Mean nearest-neighbour distance, density, elastic constant C12 and formation energy of crystals that contain copper

Table below has 6 crystals that contain copper. Columns: mean nearest-neighbour distance, density, elastic constant C12 and formation energy. All values calculated with AM05 in VASP.

```
crystal              mean nearest-neighbour distance (Å)  density (g/cm³)  C12 (GPa)  formation energy (eV/atom)
NaCu2 (cubic Laves)                                 2.67             5.47       45.2                      0.1870
Mg2AlCuSe4 (I-42m)                                  2.45             3.96       47.5                     -0.8712
LiCu (CsCl type)                                    2.52             4.73       56.6                      0.1121
CdCu (CsCl type)                                    2.72             9.45      100.4                      0.0489
ZnCu (CsCl type)                                    2.52             8.66      129.2                     -0.1016
CuAg (CsCl type)                                    2.63            10.14      133.8                      0.1099
```

Elastic constant C12 and density tend to rise together here. There are exceptions. Not all pairs follow. For Mg2AlCuSe4, elastic constant C12 is 47.5 GPa and density is 3.96 g/cm³. For NaCu2, elastic constant C12 is 45.2 GPa and density is 5.47 g/cm³. So the higher elastic constant C12 comes with the lower density here.